## Crystals of space group P4mm: minimum optical phonon frequency and mean nearest-neighbour distance

The following table gathers 11 crystals of space group P4mm, together with their minimum optical phonon frequency and mean nearest-neighbour distance as calculated at the PET-OMat-S+D3(BJ) level in UPET 0.3.1. The column with the mean atomic mass is derived from the formula and does not come from the calculations.

| crystal | min. optical phonon at Γ (cm⁻¹) | mean atomic mass (u) | mean nearest-neighbour distance (Å) |
|---|---|---|---|
| CsTlICl | 17.74 | 124.91 | 3.24 |
| K2Ag2TeSe | 34.18 | 83.42 | 3.01 |
| BaSr2AsP | 15.16 | 83.69 | 2.97 |
| BaCa2AsP | 40.44 | 64.68 | 2.85 |
| BaCd2AsP | 54.07 | 93.61 | 2.76 |
| BaMg2AsP | 75.53 | 58.37 | 2.67 |
| TiAlIrRu | 146.94 | 92.03 | 2.60 |
| YScIn2N4 | 102.40 | 52.44 | 2.26 |
| YScGa2N4 | -233.44 | 41.17 | 2.04 |
| PbTiO3 | 94.53 | 60.61 | 2.01 |
| YScAl2N4 | -220.29 | 30.48 | 1.99 |

Of all the crystals here, TiAlIrRu has the highest minimum optical phonon frequency (146.94 cm⁻¹), while YScGa2N4 has the lowest (-233.44 cm⁻¹). The mean atomic mass and the minimum optical phonon frequency do not appear to be related in any clear way for these crystals.

A negative number in this table of phonon frequencies does not describe a real vibration with a minus sign but an imaginary frequency, and its presence means the structure would not stay in this form.